The density and volume per atom of 12 crystals of space group Cm were computed at the PBEsol level with the unnamed plane-wave code. The table below gives the results. The mean atomic masses were derived from the formulas alone.

```
crystal        mean atomic mass (u)  density (g/cm³)  volume per atom (Å³)
ScBN2                          20.9              3.7                   9.4
AlIn4Sb2As3                    95.5              5.4                  29.4
AlIn3As4                       83.9              5.2                  26.7
Zn5HgSe2S4                     67.8              5.3                  21.1
Co3Ni3As4P2                    59.5              7.7                  12.9
La3AgAu3Sn4                   144.6              9.9                  24.2
Al2GaBSb2As2                   66.0              4.8                  22.9
HfSi2Ge3                       75.4              6.3                  20.0
ZrSiGe4Sn2                     80.9              5.4                  24.7
Zr2WMoO10                      44.4              5.4                  13.6
Al5In2Sb3AsP3                  64.1              4.2                  25.4
In4Te5S                       112.9              5.5                  33.9
```

Of all entries, In4Te5S gave the largest volume per atom (33.9 Å³) and ScBN2 the smallest (9.4 Å³). A larger volume per atom tended to go with a higher mean atomic mass.

AlIn3As4 (volume per atom 26.7 Å³, mean atomic mass 83.9 u) and La3AgAu3Sn4 (volume per atom 24.2 Å³, mean atomic mass 144.6 u) did not fit: the crystal with the larger volume per atom had the lower mean atomic mass. A further departure was recorded for Al5In2Sb3AsP3 relative to HfSi2Ge3. Its volume per atom was larger (25.4 Å³ against 20.0 Å³), and its mean atomic mass was nevertheless lower (64.1 u against 75.4 u). Averaged over the 4 crystals that contain indium, the volume per atom was 28.8 Å³, against 18.6 Å³ for the rest.